Elemental crystals: volume per atom, shear modulus, bulk modulus and density

For 9 elemental crystals, the following table gives the volume per atom, shear modulus, bulk modulus and density as calculated with r2SCAN+D3(BJ) in VASP.

| crystal | structure | volume per atom (Å³) | shear modulus (GPa) | bulk modulus (GPa) | density (g/cm³) |
|---|---|---|---|---|---|
| Be | hcp | 7.70 | 174.32 | 129.5 | 1.944 |
| Ag | fcc | 16.89 | 33.77 | 114.8 | 10.604 |
| Al | fcc | 15.58 | 48.72 | 97.5 | 2.876 |
| Al | P6_3/mmc | 15.64 | 42.86 | 95.9 | 2.865 |
| As | R-3m | 21.59 | 32.31 | 44.5 | 5.763 |
| Te | P3_121 | 34.19 | 15.94 | 22.6 | 6.198 |
| Se | P3_121 | 27.01 | 10.91 | 19.3 | 4.856 |
| Se | R-3 | 27.28 | 9.51 | 14.5 | 4.806 |
| K | bcc | 74.14 | 1.35 | 3.6 | 0.876 |

The bulk modulus and the shear modulus mostly go up together in this table: a higher bulk modulus usually comes with a higher shear modulus. Not all crystals follow this pattern. The bulk modulus is higher for Ag (114.8 GPa) than for Al (fcc) (97.5 GPa), whereas the shear modulus of Ag (33.77 GPa) is lower than that of Al (fcc) (48.72 GPa). No crystal here goes above the shear modulus of Be, which is 174.32 GPa, or below that of K, which is 1.35 GPa.